The data set covers 7 point defects in crystals that contain mercury. For each of them the table gives the maximum gap near the Fermi level and defect formation energy, calculated with PBEsol in VASP.

```
crystal    crystal structure                                                                                    defect  max. gap near the Fermi level (eV)  defect formation energy (eV)
MgHgTeSe                 R3m                                                              Mg vacancy, cell of 27 atoms                                0.51                         3.410
ZnCdHgSe3               Imm2                                                              Cd vacancy, cell of 29 atoms                                0.28                         2.856
Cd3HgSe4                 R3m                                                              Hg vacancy, cell of 31 atoms                                0.35                         2.263
HgCdSe2                   Cm                                                Se vacancy (site 6 of 6), cell of 23 atoms                                0.36                         1.986
Zn3HgSeS3               P3m1                                                         Se interstitial, cell of 33 atoms                                0.97                         1.861
ZnCdHg2S4               Amm2                                                         Cu interstitial, cell of 33 atoms                                0.50                         1.341
ZnHg2Te3                  C2  Zn-on-Te antisite (4-fold site), −2% biaxial strain in the (100) plane, cell of 24 atoms                                0.29                         1.330
```

The maximum gap near the Fermi level and the defect formation energy do not follow each other in any clear way here. I treat every defect as neutral, and the energies are given for exchange of atoms with the pure elements.